The mean nearest-neighbour distance and layer spacing shown here for 11 sheets that contain zinc are calculated values. UPET was used, with PET-MAD-S 1.6+D3(BJ) as the method.

```
crystal                    form  mean nearest-neighbour distance (Å)  layer spacing (Å)
MgZnCl4                2 layers                               2.4701              5.840
ZnGeBr6                2 layers                               2.5148              6.142
MgZnBr4                2 layers                               2.6285              6.266
ZnPS3                  2 layers                               2.1311              6.453
MgZnI4                 2 layers                               2.8603              6.782
Zn2PBr                 2 layers                               2.3541              6.828
Zn2PI     turned 180°, I over I                               2.3948              7.068
ZnPbSe2                4 layers                               2.5757              8.083
ZnPbTeSe               4 layers                               2.6814              8.142
ZnIn2S4                2 layers                               2.4185             12.324
ZnBi2Se4               2 layers                               2.7679             12.763
```

When the mean nearest-neighbour distance and the layer spacing are compared across the table, no consistent relation is found.